### Table of volume per atom and maximum atomic spin moment for crystals of three elements

Calculations with PBE, performed in VASP 6.6.1, provide the volume per atom and maximum atomic spin moment of the 9 crystals of three elements shown below. Values of the mean atomic mass come from the chemical formula alone and are not outputs of the calculations.

| crystal | volume per atom (Å³) | mean atomic mass (u) | max. spin moment of an atom (μB) |
|---|---|---|---|
| LuCrO3 (R-3c) | 10.75 | 55.0 | 2.63 |
| Fe14CoPd (Pm-3m) | 11.91 | 59.2 | 2.59 |
| HfVFe4 (P6_3/mmc) | 13.13 | 75.5 | 1.87 |
| La2Mn5C4 (Fmmm) | 11.91 | 54.6 | 1.84 |
| K4Co8Sn (C2/m) | 21.61 | 57.4 | 1.82 |
| Y2CoO4 (I4/mmm) | 11.91 | 43.0 | 1.36 |
| FeIr2Sn7 (Fmm2) | 20.95 | 127.1 | 0.00 |
| Ni4W5Sb4 (I4/m) | 16.73 | 126.2 | 0.00 |
| Al4NiHg2 (Cmcm) | 17.99 | 81.1 | 0.00 |

Across the table, the maximum atomic spin moment is usually smaller where the volume per atom is larger. The tendency does not hold for K4Co8Sn and Ni4W5Sb4: K4Co8Sn has the larger volume per atom of the two, 21.61 Å³ against 16.73 Å³, but its maximum atomic spin moment, 1.82 μB, is larger than that of Ni4W5Sb4, 0.00 μB. At 21.61 Å³, K4Co8Sn has the largest volume per atom in the table, and LuCrO3, at 10.75 Å³, has the smallest.